Calculations with AM05 in SIESTA provide the Fermi velocity and maximum atomic spin moment of the 15 crystals of two elements gathered in the table below. The crystal structures used here had been relaxed beforehand with PBEsol.

```
crystal             mean Fermi velocity (×10⁵ m/s)  max. spin moment of an atom (μB)
FePt (R-3m)                                  4.405                               2.8
MnN (rock salt)                              5.108                               2.5
FeAs (rock salt)                             2.858                               2.2
CoPt (Pmma)                                  3.143                               1.9
CoAg (WC type)                               2.829                               1.7
Mn3Ge (Cu3Au type)                           1.874                               1.6
FeAs (P6_3/mmc)                              2.293                               1.6
Co2Ni (I4/mmm)                               3.033                               1.6
CoNi (R-3m)                                  3.441                               1.6
MnN (wurtzite)                               2.752                               1.2
CoGe (CsCl type)                             3.024                               0.6
Al3Co (R-3m)                                 4.809                               0.4
TiAu2 (I4/mmm)                               1.628                               0.0
AgRu (WC type)                               3.439                               0.0
AgRu (Cmmm)                                  3.443                               0.0
```

Of the crystals listed, MnN (rock salt) has the highest Fermi velocity, 5.108 ×10⁵ m/s, and TiAu2 the lowest, at 1.628 ×10⁵ m/s. If one sets the maximum atomic spin moment against the Fermi velocity, no consistent pattern emerges for these crystals. A similar Fermi velocity does not imply a similar maximum atomic spin moment, as CoNi and AgRu (WC type) show: their Fermi velocities of 3.441 ×10⁵ m/s and 3.439 ×10⁵ m/s nearly coincide, while their maximum atomic spin moments are 1.6 μB and 0.0 μB.